SevenNet 0.13.0 calculations with SevenNet-l3i5 gave the change in volume per atom and distance to the site's neighbours of the 9 point defects in crystals that contain silicon set out in the table.

```json
[
  {"crystal": "TiSiGe2N4O2", "crystal structure": "P1", "defect": "25% C", "change in volume (%)": 2.250, "mean distance to neighbours (Å)": 1.88},
  {"crystal": "ZnCdSi2As4", "crystal structure": "I-4", "defect": "Tl-doped, cell of 40 atoms", "change in volume (%)": 0.445, "mean distance to neighbours (Å)": 2.73},
  {"crystal": "Si3N4", "crystal structure": "P6_3/m", "defect": "8.33% Nb", "change in volume (%)": 3.720, "mean distance to neighbours (Å)": 1.96},
  {"crystal": "FeSi", "crystal structure": "P2_13", "defect": "Ru-doped, cell of 32 atoms", "change in volume (%)": 1.382, "mean distance to neighbours (Å)": 2.60},
  {"crystal": "SiO2", "crystal structure": "I-4m2", "defect": "10% Ag", "change in volume (%)": 1.708, "mean distance to neighbours (Å)": 1.99},
  {"crystal": "WSi2", "crystal structure": "I4/mmm", "defect": "5.56% Ga", "change in volume (%)": 0.904, "mean distance to neighbours (Å)": 2.65},
  {"crystal": "BaSi2", "crystal structure": "CdI2 type", "defect": "5.56% Ta", "change in volume (%)": -1.558, "mean distance to neighbours (Å)": 2.72},
  {"crystal": "Pd2Si", "crystal structure": "P-62m", "defect": "11.1% Ge", "change in volume (%)": 0.786, "mean distance to neighbours (Å)": 2.67},
  {"crystal": "Co8Si7Ge", "crystal structure": "R3", "defect": "Au-doped, cell of 32 atoms", "change in volume (%)": 3.344, "mean distance to neighbours (Å)": 2.68}
]
```

Distance to the site's neighbours and change in volume per atom broadly run against each other here: a larger distance to the site's neighbours usually comes with a smaller change in volume per atom. Au-doped Co8Si7Ge goes against this: its distance to the site's neighbours is larger than that of Ru-doped FeSi (2.68 Å against 2.60 Å), yet its change in volume per atom is larger (3.344 % against 1.382 %). Distance to the site's neighbours hardly separates WSi2 with 5.56% Ga from Au-doped Co8Si7Ge (2.65 Å and 2.68 Å), whereas change in volume per atom does so clearly (0.904 % and 3.344 %). Of the crystals listed, Tl-doped ZnCdSi2As4 has the largest distance to the site's neighbours, at 2.73 Å, whilst TiSiGe2N4O2 with 25% C has the smallest, at 1.88 Å.